Below are the lattice parameter a and band gap for 7 crystals of space group P3m1 that contain chlorine. I obtained every value from r2SCAN calculations run in GPAW.

```
crystal	a (Å)	band gap (eV)
Ag2BrCl	4.3814	1.533
Hg2PCl	4.3272	0.000
Cd2PCl	4.3190	0.000
NaAgCl2	3.9615	2.553
Zn2PCl	3.9469	0.000
Au2BrCl	3.7963	0.276
Cu2AsCl	3.3961	0.000
```

As far as these results go, there is no clear link between band gap and lattice parameter a. Ag2BrCl comes out with the largest lattice parameter a in the table, 4.3814 Å, while the smallest lattice parameter a, 3.3961 Å, belongs to Cu2AsCl.